Calculations with PBE in VASP were performed for 17 crystals of space group I4mm, and the resulting volume per atom, density and density of states near the Fermi level are collected in the table below. The mean atomic mass is determined by the formula alone and does not come from the calculations.

\begin{tabular}{lrrrr}
\hline
crystal & mean atomic mass (u) & volume per atom (Å³) & density (g/cm³) & DOS within 0.2 eV of the Fermi level (states/eV per atom) \\
\hline
RbLaIrO4 & 69 & 14.595 & 7.8 & 0.6 \\
SrCaRuO4 & 42 & 13.333 & 5.2 & 0.5 \\
HfTaWC3 & 97 & 11.328 & 14.2 & 0.3 \\
BaSrNbO4 & 55 & 15.732 & 5.8 & 0.4 \\
KLaIrO4 & 62 & 14.170 & 7.3 & 0.6 \\
SnSb & 120 & 31.070 & 6.4 & 0.4 \\
VCoNiSi6 & 37 & 13.743 & 4.5 & 0.3 \\
SrCaMoO4 & 41 & 13.784 & 5.0 & 0.4 \\
Fe2Co2Pd3 & 78 & 13.240 & 9.8 & 0.9 \\
CoPt3Si4 & 95 & 13.953 & 11.3 & 0.2 \\
YbNi2SiGe & 78 & 15.778 & 8.2 & 0.6 \\
CsLaIrO4 & 75 & 15.302 & 8.2 & 0.7 \\
Al3NiW & 65 & 14.240 & 7.5 & 0.6 \\
TiAlAg & 61 & 16.578 & 6.1 & 0.5 \\
CoNiMoSi6 & 42 & 13.961 & 5.0 & 0.3 \\
CaGaNi2Si & 51 & 16.357 & 5.2 & 0.6 \\
SrCdSi3 & 57 & 21.613 & 4.4 & 0.3 \\
\hline
\end{tabular}

Crystals with a higher mean atomic mass mostly have a higher density as well. SnSb and CsLaIrO4 run against this tendency. Although SnSb has the higher mean atomic mass (120 u, compared with 75 u for CsLaIrO4), its density of 6.4 g/cm³ is lower than the 8.2 g/cm³ of CsLaIrO4. Despite its heavier atoms, SnSb is less dense than CsLaIrO4. Each atom of SnSb occupies more room (31.070 Å³ against 15.302 Å³), and because density equals mean atomic mass over volume per atom, this accounts for the difference.